### Calculated densities of states near the Fermi level for crystals of two elements

Calculated values of densities of states near the Fermi level follow for 13 crystals of two elements. Method: LDA. Program: Quantum ESPRESSO 7.5. All geometries come from a prior relaxation with r2SCAN. The calculations do not give the mean atomic mass. The formula fixes it.

```
crystal	mean atomic mass (u)	DOS within 0.2 eV of the Fermi level (states/eV per atom)
Nb3Sn (Pm-3n)	99.36	1.54
Ta3Mo2 (I4/mmm)	146.95	0.90
PdTe (rock salt)	117.01	0.64
Pb9C (I-4)	187.68	0.58
IrAs (NiAs type)	133.57	0.55
Cu3Te2 (P4mm)	89.17	0.41
Al4Cu (I4/mmm)	34.29	0.34
NbGe2 (I4/mmm)	79.39	0.32
NiGe (Pnma)	65.66	0.29
SrSi2 (R-3m)	47.93	0.19
ZnSe (NiAs type)	72.18	0.18
Si3Pb (Fmm2)	72.86	0.07
Ta2S5 (C2/m)	74.60	0.04
```

Sorting by density of states near the Fermi level roughly sorts by mean atomic mass too. A higher density of states near the Fermi level mostly means a higher mean atomic mass. Al4Cu and Ta2S5 do not fit. With 0.34 states/eV per atom against 0.04 states/eV per atom, Al4Cu has the higher density of states near the Fermi level. Its mean atomic mass, 34.29 u, is nonetheless lower than that of Ta2S5, 74.60 u. The density of states near the Fermi level ranges from 0.04 states/eV per atom for Ta2S5 to 1.54 states/eV per atom for Nb3Sn.